Computed effective electron mass and minimum direct gap of crystals of space group P2 that contain oxygen

For 6 crystals of space group P2 that contain oxygen, the effective electron mass and minimum direct gap were calculated with LAK in VASP. The results are given below. Geometries come from a prior relaxation with PBEsol.

```
crystal	electron mass (mₑ)	minimum direct gap (eV)
InCuW2O8	2.23	0.836
AlCuW2O8	2.26	0.879
HfGePbO6	1.00	2.557
ZrGePbO6	1.40	2.678
SnSiO4	0.47	2.947
WGePbO6	1.25	4.106
```

As a rule, the minimum direct gap falls as the effective electron mass rises, although individual crystals deviate. AlCuW2O8 is an exception to this: its effective electron mass is larger than that of InCuW2O8 (2.26 mₑ against 2.23 mₑ), yet its minimum direct gap is larger (0.879 eV against 0.836 eV). At 2.26 mₑ, the effective electron mass of AlCuW2O8 is the largest in the set. The effective electron mass of SnSiO4, 0.47 mₑ, is the smallest. Averaged over the 3 crystals that contain tungsten, the effective electron mass is 1.91 mₑ. For the rest of the table the mean is 0.96 mₑ.